Substitution energy and change in volume per atom of barium-doped crystals

The table below gives the substitution energy and change in volume per atom of 12 barium-doped crystals. All values were obtained from PBE calculations carried out in Quantum ESPRESSO 7.5.

| crystal | crystal structure | defect | substitution energy (eV) | change in volume (%) |
|---|---|---|---|---|
| ScN | rock salt | Ba-doped, cell of 32 atoms | 8.21 | 5.56 |
| LaYAl2O6 | R32 | Ba-doped, cell of 40 atoms | 4.20 | 1.78 |
| LaIn3 | Cu3Au type | Ba-doped, cell of 32 atoms | 1.04 | 1.71 |
| CsK3Cl4 | C2/m | Ba-doped, cell of 32 atoms | 0.73 | 1.25 |
| RbBr | Immm | Ba-doped, +3% biaxial strain in the (110) plane, cell of 32 atoms | 0.68 | 0.85 |
| Cs | hcp | Ba-doped, cell of 36 atoms | 0.61 | -2.09 |
| Rb | bcc | Ba-doped, cell of 32 atoms | 0.54 | -0.98 |
| SrGe2 | CdI2 type | Ba-doped, cell of 27 atoms | -0.01 | 1.27 |
| Cs2SnCl6 | Fm-3m | Ba-doped, cell of 36 atoms | -1.20 | -3.68 |
| KAu5 | P6/mmm | Ba-doped, cell of 36 atoms | -1.41 | 0.50 |
| CsCdF3 | cubic perovskite | Ba-doped, cell of 40 atoms | -1.41 | 0.92 |
| CaTi2PbO6 | P4mm | Ba-doped, cell of 40 atoms | -3.87 | 0.27 |

Of the crystals considered, Ba-doped ScN has the highest substitution energy, at 8.21 eV, whereas Ba-doped CaTi2PbO6, at -3.87 eV, has the lowest. A larger change in volume per atom is, on the whole, accompanied by a higher substitution energy. The comparison of Ba-doped CsCdF3 with Ba-doped Cs runs counter to this trend. Although Ba-doped CsCdF3 has the larger change in volume per atom of the two (0.92 % against -2.09 %), its substitution energy is lower (-1.41 eV against 0.61 eV).